**Results for crystals that contain niobium: shear modulus, transverse speed of sound and bulk modulus**

Using UPET, the shear modulus, transverse speed of sound and bulk modulus of 13 crystals that contain niobium were calculated with PET-OMat-S. The results are tabulated below.

```
crystal	shear modulus (GPa)	transverse speed of sound (km/s)	bulk modulus (GPa)
TiNbCo4 (P4_122)	104.5	3.533	194.98
TiTa3NbC5 (Imm2)	175.3	3.967	299.49
YNbPd (I4mm)	37.2	2.206	95.03
TaNbRu2 (P4/mmm)	75.0	2.477	225.34
Nb3MoN4 (Pmm2)	175.4	4.578	328.63
Ta5NbPtIr (Pmm2)	98.6	2.442	215.89
Ta3Nb5P8 (P3m1)	119.5	3.845	189.80
TaNb2V3N6 (P-6)	152.9	4.429	296.88
TiNbAl2 (Pmmm)	59.9	3.501	125.94
HfNb5B4 (P4/m)	152.2	4.184	226.78
KNbCdWO6 (F-43m)	67.7	3.199	170.56
Zr2NbVO8 (Cmm2)	76.4	3.879	189.12
NbCo2Mo (Cmmm)	74.6	2.816	217.13
```

The highest transverse speed of sound in the table is found for Nb3MoN4 (4.578 km/s), the lowest for YNbPd (2.206 km/s). Where the shear modulus is higher, the transverse speed of sound is usually higher too. An exception is seen for Ta5NbPtIr and TiNbAl2: Ta5NbPtIr has the higher shear modulus of the two (98.6 GPa against 59.9 GPa), yet its transverse speed of sound is lower (2.442 km/s against 3.501 km/s). A similar shear modulus, 75.0 GPa for TaNbRu2 and 76.4 GPa for Zr2NbVO8, is accompanied by a clearly different transverse speed of sound: 2.477 km/s and 3.879 km/s respectively.